The table below lists the maximum zone-centre phonon frequency without LO shift, density and isotopically pure lattice thermal conductivity at 300 K of 7 crystals that contain arsenic, which I calculated with PBEsol in the unnamed plane-wave code.

| crystal | structure | max. phonon at Γ, no LO shift (cm⁻¹) | density (g/cm³) | lattice thermal conductivity at 300 K, single isotopes (W/(m K)) |
|---|---|---|---|---|
| IrAs2 | P2_1/c | 317.5 | 10.877 | 31 |
| In4Sb3As | Amm2 | 193.5 | 5.662 | 9 |
| Ga2InAs3 | Imm2 | 258.6 | 5.439 | 18 |
| Ga6SbAs4P | P3m1 | 343.7 | 5.204 | 19 |
| BeGeAs2 | I-42d | 549.7 | 4.910 | 42 |
| Ga5AsP4 | Imm2 | 379.2 | 4.415 | 44 |
| AlAs | zinc blende | 352.9 | 3.704 | 73 |

In general, a higher isotopically pure lattice thermal conductivity at 300 K goes with a lower density in this set, with some exceptions. Not every crystal fits. Compared with Ga2InAs3, IrAs2 has a higher isotopically pure lattice thermal conductivity at 300 K (31 W/(m K) versus 18 W/(m K)) but a higher density (10.877 g/cm³ versus 5.439 g/cm³). Of all entries, IrAs2 shows the highest density (10.877 g/cm³), while AlAs shows the lowest density (3.704 g/cm³).